Calculated minimum direct gaps of crystals of space group I-4

Calculations with SIESTA 5.4.2 at the AM05 level have now been completed for 7 crystals of space group I-4, and the table gives their minimum direct gaps. These results rest on structures relaxed earlier with PBE. Unlike the other columns, the mean atomic mass comes from the formula and not from the calculations.

```
crystal    minimum direct gap (eV)  mean atomic mass (u)
Al4GaSb5                      1.02                 78.65
Al4GaAs5                      1.54                 55.23
HfGe2SnO8                     1.94                 47.54
Al4GaP5                       2.02                 33.25
HfTiGe2O8                     2.59                 41.63
ZrHfGe2O8                     3.81                 45.25
SiO2                          6.11                 20.03
```

In general, the minimum direct gap is smaller where the mean atomic mass is higher, with some exceptions. The trend does not hold for ZrHfGe2O8 and Al4GaP5. Although ZrHfGe2O8 has the higher mean atomic mass (45.25 u against 33.25 u), its minimum direct gap is larger: 3.81 eV against 2.02 eV. On average, the minimum direct gap comes to 3.61 eV for the 4 crystals that contain oxygen, against 1.53 eV for the rest. For minimum direct gap, the range runs from 1.02 eV for Al4GaSb5 up to 6.11 eV for SiO2. From calculations of this kind alone, it cannot be said whether every one of these crystals can be made. Some exist only on paper.